**Table of density, volume per atom and minimum direct gap for crystals that contain phosphorus**

rMS-RPBEl calculations in VASP supply the density, volume per atom and minimum direct gap for the 7 crystals that contain phosphorus of this table. Unlike the other columns, the mean atomic mass follows directly from the formula.

```
crystal   structure  density (g/cm³)  volume per atom (Å³)  mean atomic mass (u)  minimum direct gap (eV)
Ga2AsP        P-4m2             4.64                  22.0                 61.34                      1.2
Ba2BiPO6      Fm-3m             7.30                  13.9                 61.06                      2.9
In2BP3         Imm2             4.50                  20.5                 55.56                      0.9
AlGa4P4N        R3m             3.97                  18.5                 44.38                      0.5
Ga2BP3         Imm2             3.89                  17.3                 40.53                      1.5
Al2BP3         Imm2             2.48                  17.6                 26.28                      1.5
MgP2O6         C2/m             2.83                  11.9                 20.25                      5.6
```

In most cases, a crystal with a larger volume per atom has a smaller minimum direct gap. Ga2AsP runs against this: its volume per atom is larger than that of AlGa4P4N (22.0 Å³ against 18.5 Å³), yet its minimum direct gap is larger (1.2 eV against 0.5 eV). Of the crystals listed, MgP2O6 has the largest minimum direct gap, at 5.6 eV, and AlGa4P4N the smallest, at 0.5 eV. For the 3 crystals that contain gallium, the mean minimum direct gap comes to 1.1 eV. For the others it comes to 2.7 eV.